Calculations with r2SCAN in the unnamed plane-wave code give the density, mean nearest-neighbour distance and formation energy of the 14 crystals that contain hafnium listed below. Mean atomic masses are given by the formula of each crystal and are not results of the calculations.

```
crystal     structure  mean atomic mass (u)  density (g/cm³)  mean nearest-neighbour distance (Å)  formation energy (eV/atom)
HfSnH4           R-3m                    50            7.175                               2.0675                        0.06
HfVSi2           Pmmm                    71            7.869                               2.6200                       -0.31
Hf4Si3Ge         P2/m                   109           10.111                               2.6951                       -0.46
HfTiGa2As2         C2                    86            8.473                               2.6789                       -0.56
HfNbB2         Pmn2_1                    73           10.020                               2.1475                       -0.83
HfNbMo2N4        P3m1                    65           10.206                               2.1692                       -0.86
Zr4HfS10         Immm                    58            4.704                               2.6990                       -1.51
HfTiTaN3        P-3m1                    75           11.751                               2.1822                       -1.60
Zr3Hf3N8         Imm2                    66            8.147                               2.1209                       -1.81
ZrHfN2         P4/mmm                    74           10.457                               2.2767                       -1.91
ZrHf2GeO8         R3m                    54            8.628                               2.1100                       -3.02
MgHfAl2O6       P-3m1                    35            5.582                               1.8949                       -3.17
HfTiO4           Cmmm                    48            7.007                               1.9863                       -3.51
ZrHf3O8          P2/m                    63            8.263                               2.0884                       -3.74
```

Zr4HfS10 has the largest mean nearest-neighbour distance in the table, 2.6990 Å, and MgHfAl2O6 has the smallest, at 1.8949 Å. The mean atomic mass and the mean nearest-neighbour distance tend to rise together: a higher mean atomic mass usually comes with a larger mean nearest-neighbour distance. Compare HfNbB2 with Zr4HfS10: a higher mean atomic mass for HfNbB2 (73 u against 58 u) comes with a smaller mean nearest-neighbour distance (2.1475 Å against 2.6990 Å).